Calculated electron affinity, energy above the bulk, layer spacing and band gap for sheets that contain hafnium

The electron affinity, energy above the bulk, layer spacing and band gap below were calculated for 12 sheets that contain hafnium with r2SCAN+D3(BJ), using VASP.

```
crystal     electron affinity (eV)  energy above the bulk (J/m²)  layer spacing (Å)  band gap (eV)
ZrHfSn2S8                     5.34                          0.32               5.95           1.60
ZrHf2TiSe8                    5.29                          0.37               6.17           0.47
Hf3Te2Se3S                    4.83                          0.34               6.44           0.27
Hf2TeSe2S                     4.86                          0.33               6.41           0.35
HfSn2S6                       5.56                          0.31               5.98           1.37
Hf3SeS5                       5.08                          0.34               5.98           1.45
ZrHf3Se8                      5.06                          0.36               6.21           0.84
HfSn3S8                       5.74                          0.31               5.97           1.18
HfSnSe2S2                     6.24                          0.31               6.13           0.17
ZrHf2Te2S4                    5.06                          0.30               6.49           0.72
HfPt2S6                       4.79                          0.33               5.93           1.54
Zr2HfSnS8                     5.58                          0.33               5.92           1.26
```

Crystals with a larger band gap mostly have a smaller layer spacing. One exception is ZrHf2Te2S4 compared with HfSnSe2S2: a larger band gap (0.72 eV against 0.17 eV), but a larger layer spacing (6.49 Å against 6.13 Å).

Likewise, ZrHfSn2S8 has a larger band gap than Zr2HfSnS8 (1.60 eV against 1.26 eV), yet its layer spacing is larger, at 5.95 Å against 5.92 Å. At 1.60 eV, the band gap of ZrHfSn2S8 is the largest in the table. At 0.17 eV, that of HfSnSe2S2 is the smallest. Crystals that contain selenium (6 in the table) average 0.59 eV in band gap, the rest 1.28 eV.